The table lists the density of states near the Fermi level and work function of 18 films with (110) faces, as calculated at the r2SCAN level with VASP. The crystal structures had been relaxed beforehand with PBE.

\begin{tabular}{lrrrr}
\hline
crystal & crystal structure & film & DOS within 0.2 eV of the Fermi level (states/eV per atom) & work function (eV) \\
\hline
Pt(110) & fcc & 7.0 Å & 1.768 & 5.02 \\
TaNb3(110) & Fm-3m & 4.7 Å & 1.338 & 4.51 \\
LaHg(110) & CsCl type & 5.5 Å & 1.337 & 3.03 \\
YCu(110) & CsCl type & 9.8 Å & 0.824 & 3.25 \\
LaZn(110) & CsCl type & 8.0 Å & 0.752 & 3.18 \\
TaNbTc2(110) & Heusler & 9.0 Å & 0.716 & 4.63 \\
TiTaRu2(110) & P4/mmm & 4.4 Å & 0.703 & 4.34 \\
CoGe(110) & C2/m & 7.1 Å & 0.679 & 4.80 \\
MnGa(110) & P4/mmm & 3.8 Å & 0.644 & 4.35 \\
ScInCu2(110) & Heusler & 9.1 Å & 0.556 & 4.11 \\
AlNiAg(110) & I4mm & 4.2 Å & 0.545 & 4.40 \\
FeN(110) & zinc blende & 7.5 Å & 0.517 & 5.11 \\
AlCo(110) & CsCl type & 12.1 Å & 0.485 & 4.91 \\
MnFe2N3(110) & – & 9 Å, Mn at the surface & 0.470 & 5.27 \\
CoNiSi4(110) & I4\_1/amd & 3.8 Å & 0.452 & 4.72 \\
Al4CuPt(110) & Cmme & 6.7 Å & 0.440 & 4.50 \\
NiSi2(110) & fluorite & 9.6 Å & 0.289 & 4.82 \\
Hf5CN4(110) & I4/m & 20.4 Å & 0.281 & 2.47 \\
\hline
\end{tabular}

The largest work function in the table is found for MnFe2N3(110) (5.27 eV), and the smallest for Hf5CN4(110) (2.47 eV). From the values obtained, no clear connection between the density of states near the Fermi level and the work function is found. The density of states near the Fermi level of TaNb3(110), 1.338 states/eV per atom, is close to that of LaHg(110), 1.337 states/eV per atom. The work function, however, is 4.51 eV for TaNb3(110) and 3.03 eV for LaHg(110).